# Calculated formation energy and density of crystals that contain copper

The table below gives calculated formation energy and density for 7 crystals that contain copper, obtained with MACE-MPA-0 as implemented in MACE.

```
crystal     structure  formation energy (eV/atom)  density (g/cm³)
CuRu             C2/m                        0.22            10.51
HfCu          WC type                        0.16            11.22
TiGaNiCu         P4mm                       -0.27             7.38
Al2NiCu          P4mm                       -0.31             5.64
Cu2SnS3            Cc                       -0.34             4.65
Li4Cu2GeSb      P-4m2                       -0.38             4.97
CuSn3O4        P4/mmm                       -0.92             5.47
```

There is a broad tendency for a higher formation energy to go with a higher density. The trend does not hold for Cu2SnS3 and CuSn3O4. Although Cu2SnS3 has the higher formation energy of the two (-0.34 eV/atom versus -0.92 eV/atom), its density of 4.65 g/cm³ is lower than that of CuSn3O4 (5.47 g/cm³). The values of density span from 4.65 g/cm³ (Cu2SnS3) up to 11.22 g/cm³ (HfCu).